The table below lists the lattice parameter c, elastic constant C13 and density of 9 crystals of the NiAs type, all calculated with PBEsol in the unnamed code.

```
crystal  c (Å)  C13 (GPa)  density (g/cm³)
AuBi     5.531      67.00             13.5
NiSb     5.073      90.66              8.9
NbCu     4.658     133.72              8.1
PdSi     5.331     137.95              7.3
NiS      5.072     116.76              5.9
ZnCu     8.276      89.36              8.7
SiPb     7.423      50.86              8.0
WN       5.585     312.70             16.4
BaO      6.538      37.85              6.4
```

No crystal here goes above the density of WN, which is 16.4 g/cm³, or below that of NiS, which is 5.9 g/cm³. Knowing the elastic constant C13 of a crystal here tells you little about its density.